Comparison of palladium-doped crystals by maximum atomic spin moment and density of states near the Fermi level

All values below come from PBE calculations in VASP and give the maximum atomic spin moment and density of states near the Fermi level of 9 palladium-doped crystals.

| crystal | crystal structure | defect | max. spin moment of an atom (μB) | DOS within 0.4 eV of the Fermi level (states/eV per atom) |
|---|---|---|---|---|
| MnFe6Co | P4/mmm | Pd-doped, cell of 32 atoms | 2.391 | 0.982 |
| CaCoAgAs2 | I-4m2 | Pd-doped, cell of 30 atoms | 1.220 | 0.631 |
| Ti3NiCu2S8 | R-3m | Pd-doped, cell of 28 atoms | 0.875 | 0.430 |
| Al2CoPt | P4/mmm | Pd-doped, cell of 32 atoms | 0.800 | 0.389 |
| Ni | fcc | Pd-doped, cell of 27 atoms | 0.670 | 1.531 |
| Al2CoNi | Heusler | Pd-doped, cell of 32 atoms | 0.611 | 0.550 |
| V3Co2NiSi3 | P3m1 | Pd-doped, cell of 36 atoms | 0.605 | 0.550 |
| Al3CoNiPt | C2/m | Pd-doped, cell of 24 atoms | 0.560 | 0.522 |
| TaCo2 | cubic Laves | Pd-doped, cell of 24 atoms | 0.342 | 1.436 |

In this set, densities of states near the Fermi level do not follow maximum atomic spin moments in any clear way. Of all entries, Pd-doped MnFe6Co has the largest maximum atomic spin moment, 2.391 μB, and Pd-doped TaCo2 the smallest, 0.342 μB.